# Crystals that contain oxygen and their maximum atomic spin moment, volume per atom and band gap

The maximum atomic spin moment, volume per atom and band gap of 12 crystals that contain oxygen were computed with PBEsol in the unnamed code. The table collects the results.

\begin{tabular}{lrrrr}
\hline
crystal & structure & max. spin moment of an atom (μB) & volume per atom (Å³) & band gap (eV) \\
\hline
RuWO5 & P4/nmm & 0.08 & 20.74 & 0.0 \\
MnZnO3 & R32 & 2.24 & 9.55 & 1.2 \\
CoH4Cl2O2 & C2/m & 2.38 & 12.56 & 0.3 \\
Cr2FeCoO6 & R3 & 3.41 & 9.32 & 0.0 \\
Sr4MnCuO6 & C2/m & 2.80 & 14.34 & 0.0 \\
LiMn2O4 & Imma & 2.78 & 9.53 & 0.0 \\
MgMnW2O8 & P-1 & 4.06 & 11.05 & 1.0 \\
InNi2PO6 & R3 & 1.39 & 9.61 & 0.9 \\
La2MgMnO6 & R-3 & 2.46 & 11.45 & 1.7 \\
RuBiO3 & cubic perovskite & 0.48 & 12.10 & 0.0 \\
Ti5V3O16 & P1 & 0.91 & 10.37 & 0.0 \\
GdNbO4 & I4\_1/a & 6.88 & 12.52 & 3.5 \\
\hline
\end{tabular}

The volume per atom ranges from 9.32 Å³ for Cr2FeCoO6 to 20.74 Å³ for RuWO5. Across the table, the maximum atomic spin moment does not predict the volume per atom in any clear way. With almost equal maximum atomic spin moments (2.80 μB and 2.78 μB), Sr4MnCuO6 and LiMn2O4 still differ in volume per atom: 14.34 Å³ against 9.53 Å³. Whether every crystal here can be made is not shown by calculations of this kind. Some of them exist only on paper.